### A table of crystals of space group P3m1 that contain lead and their band gap, lattice parameter c and volume per atom

We calculated the band gap, lattice parameter c and volume per atom for 7 crystals of space group P3m1 that contain lead with RPBE in GPAW 26.7.0, and the results are listed below. The mean atomic mass only depends on which atoms are in the formula, so it is not part of the calculated results.

| crystal | band gap (eV) | mean atomic mass (u) | c (Å) | volume per atom (Å³) |
|---|---|---|---|---|
| Si5Pb | 0.0 | 57.94 | 10.064 | 23.899 |
| Si4GePb | 0.0 | 65.36 | 10.140 | 24.642 |
| MgPbTeSe | 1.0 | 109.52 | 7.930 | 38.843 |
| Pb2SbCl | 0.6 | 142.90 | 8.735 | 40.062 |
| Pb2SbBr | 0.5 | 154.02 | 8.984 | 41.961 |
| Pb2TeSe | 1.3 | 155.24 | 6.807 | 43.259 |
| SiPb3 | 0.0 | 162.42 | 8.034 | 38.201 |

As a general tendency, the band gap is larger where the volume per atom is larger. Here is one case that does not fit: the volume per atom is 41.961 Å³ for Pb2SbBr and 38.843 Å³ for MgPbTeSe, while the band gap is 0.5 eV for Pb2SbBr and 1.0 eV for MgPbTeSe, so Pb2SbBr has the smaller band gap of the two. MgPbTeSe and SiPb3 are close in volume per atom, 38.843 Å³ against 38.201 Å³, yet they differ clearly in band gap, 1.0 eV against 0.0 eV.

One thing to know about RPBE: its band gaps are usually too small compared with measurements.